**Table of formation energy and net spin moment per atom, crystals of space group I4mm**

The table gives formation energy and net spin moment per atom of 11 crystals of space group I4mm. These are calculated values, obtained with PBE+U in VASP. Mean atomic mass comes from the chemical formula, not from the calculations.

| crystal | mean atomic mass (u) | formation energy (eV/atom) | net moment per atom (μB) |
|---|---|---|---|
| BaLaVO4 | 55.9 | -3.18 | 0.00 |
| Sr2LaCr2O7 | 44.2 | -2.92 | 0.42 |
| Sr5VCr2O10 | 41.8 | -2.71 | 0.11 |
| KBa2V2O7 | 44.0 | -2.70 | 0.08 |
| Sr3FeMoO7 | 43.9 | -2.66 | 0.00 |
| Sr3MnRuO7 | 44.2 | -2.51 | 0.47 |
| Cs2V5O13 | 36.4 | -2.42 | 0.05 |
| Rb2V5O13 | 31.7 | -2.40 | 0.05 |
| K2V5O13 | 27.0 | -2.39 | 0.05 |
| Cs2V4MnO13 | 36.6 | -2.25 | 0.15 |
| K2V4MnO13 | 27.2 | -2.22 | 0.15 |

Mean net spin moment per atom: 0.08 μB for the 8 crystals that contain vanadium, 0.30 μB for the rest. In this table the formation energy and the net spin moment per atom show no clear relation.